Values of heat capacity at 300 K and formation energy calculated for crystals that contain phosphorus

Calculated values of heat capacity at 300 K and formation energy for 9 crystals that contain phosphorus are collected in the table. All calculations used PET-OMAD-S and were run in UPET.

<table>
<tr><th>crystal</th><th>isobaric heat capacity at 300 K (J/(K·mol of atoms))</th><th>formation energy (eV/atom)</th></tr>
<tr><td>B3P2N (Imm2)</td><td>13.7</td><td>−0.44</td></tr>
<tr><td>NbAsP (Cm)</td><td>22.7</td><td>−0.67</td></tr>
<tr><td>B3SbAsP (Cm)</td><td>17.2</td><td>0.01</td></tr>
<tr><td>Ga2SbP (P3m1)</td><td>23.2</td><td>−0.19</td></tr>
<tr><td>Al4AsP3 (R3m)</td><td>21.1</td><td>−0.53</td></tr>
<tr><td>AlGa3P4 (P3m1)</td><td>21.7</td><td>−0.44</td></tr>
<tr><td>AlGaInP3 (Imm2)</td><td>21.8</td><td>−0.38</td></tr>
<tr><td>LiCdP (half-Heusler)</td><td>23.2</td><td>−0.47</td></tr>
<tr><td>In2BP3 (I-4m2)</td><td>21.3</td><td>0.04</td></tr>
</table>

Ranked by formation energy, the crystals show no orderly sequence in heat capacity at 300 K. The lowest formation energy, −0.67 eV/atom, belongs to NbAsP, and the highest, 0.04 eV/atom, to In2BP3.